### Overview of volume per atom, band gap and elastic constant C33 for crystals of three elements

The table below lists the volume per atom, band gap and elastic constant C33 of 15 crystals of three elements, all calculated with PBEsol in SIESTA 5.4.2.

| crystal | volume per atom (Å³) | band gap (eV) | C33 (GPa) |
|---|---|---|---|
| VMoC2 (P4/mmm) | 9.60 | 0.00 | 738.7 |
| Sc3InN4 (P4/mmm) | 11.63 | 0.23 | 352.4 |
| Al2NiRu (P4/mmm) | 12.62 | 0.00 | 331.8 |
| CuHgO2 (P3m1) | 13.48 | 0.00 | 267.0 |
| YH2Cl (P6/mmm) | 16.20 | 0.00 | 250.6 |
| Ge2SeS (P4/mmm) | 20.98 | 0.00 | 185.9 |
| Pd3Bi2Te2 (R-3m) | 22.46 | 0.00 | 151.8 |
| ScAgS2 (P3m1) | 20.06 | 1.33 | 140.1 |
| Ga2SbP (P3m1) | 24.69 | 0.00 | 140.1 |
| CsCrS2 (R-3m) | 21.89 | 0.72 | 118.5 |
| In2SbP (P3m1) | 30.34 | 0.00 | 103.2 |
| Hg2TeS (P3m1) | 30.15 | 0.00 | 79.0 |
| BaPb2P2 (P-3m1) | 30.38 | 0.00 | 53.6 |
| Na4LiH5 (I4/mmm) | 12.77 | 3.53 | 50.8 |
| MgGeBi2 (I-42d) | 34.68 | 0.00 | 42.8 |

In terms of elastic constant C33, MgGeBi2 sits at the low end with 42.8 GPa and VMoC2 at the high end with 738.7 GPa. There is a rough trend that the elastic constant C33 is lower where the volume per atom is larger. The trend breaks for Pd3Bi2Te2 and Na4LiH5. Pd3Bi2Te2 has a volume per atom of 22.46 Å³ and Na4LiH5 one of 12.77 Å³, yet the elastic constant C33 is 151.8 GPa for Pd3Bi2Te2 and 50.8 GPa for Na4LiH5, so higher for Pd3Bi2Te2. Band gaps calculated with PBEsol are usually smaller than measured ones.